Computed values for crystals of space group P4/nmm that contain germanium: lattice parameter c, Young's modulus and elastic constant C13

Calculations with PET-OMAD-S, performed in UPET, provide the lattice parameter c, Young's modulus and elastic constant C13 of 9 crystals of space group P4/nmm that contain germanium, which are shown in the table.

```
crystal	c (Å)	Young's modulus (GPa)	C13 (GPa)
TaSiGe	7.9989	229.5	102
HfGeS	7.8920	189.5	73
HfGeSe	8.1441	170.4	70
HfGeTe	8.4445	143.2	71
LiBe2SiGe	10.0484	109.3	30
LiBe2Ge2	10.1112	98.8	28
NaBe2Ge2	10.1498	97.9	32
LiBe2GeSn	10.7048	58.9	33
CaZn2Ge2	10.5712	50.4	43
```

Of all the entries, CaZn2Ge2 shows the lowest Young's modulus and TaSiGe the highest, with values of 50.4 GPa and 229.5 GPa respectively. A higher Young's modulus usually goes together with a smaller lattice parameter c in this table. A case that does not fit is that of TaSiGe and HfGeS. The Young's modulus is 229.5 GPa for TaSiGe and 189.5 GPa for HfGeS, and the lattice parameter c is 7.9989 Å and 7.8920 Å, so the crystal with the higher Young's modulus here has the larger lattice parameter c.